# Computed shear modulus, density and transverse speed of sound for crystals that contain boron

Below are the shear modulus, density and transverse speed of sound of 12 crystals that contain boron. All values come from calculations with PBE in GPAW.

\begin{tabular}{lrrrr}
\hline
crystal & structure & shear modulus (GPa) & density (g/cm³) & transverse speed of sound (km/s) \\
\hline
Sc3InB & Pm-3m & 55.99 & 4.21 & 3.6 \\
ZrTaB2 & R-3m & 121.91 & 9.17 & 3.6 \\
AlBAs2 & P3m1 & 57.80 & 4.18 & 3.7 \\
ZrTa2B6 & R-3m & 214.99 & 10.04 & 4.6 \\
TaNb2B6 & R-3m & 209.23 & 8.63 & 4.9 \\
LuY2B6 & R-3m & 159.48 & 6.54 & 4.9 \\
Zr2TaB6 & R-3m & 223.61 & 8.02 & 5.3 \\
TiMo2B6 & R-3m & 184.38 & 6.45 & 5.3 \\
Y2MgB6 & R-3m & 130.05 & 4.34 & 5.5 \\
YB2 & P6/mmm & 153.98 & 5.08 & 5.5 \\
Ti2MoB6 & R-3m & 234.44 & 5.51 & 6.5 \\
VB2 & P6/mmm & 238.66 & 5.09 & 6.8 \\
\hline
\end{tabular}

Taken over the whole table, a higher shear modulus is mostly found together with a higher transverse speed of sound. With a transverse speed of sound of 5.5 km/s, Y2MgB6 exceeds ZrTa2B6 (4.6 km/s) in this respect, yet the shear modulus of Y2MgB6, 130.05 GPa, is lower than that of ZrTa2B6, 214.99 GPa. A further case runs counter to this pattern. Of the two, YB2 has the higher transverse speed of sound (5.5 km/s, against 4.9 km/s for TaNb2B6), and still its shear modulus is lower, with 153.98 GPa compared with 209.23 GPa.

Volumes from PBE are usually slightly larger than measured ones, which makes the densities slightly too low.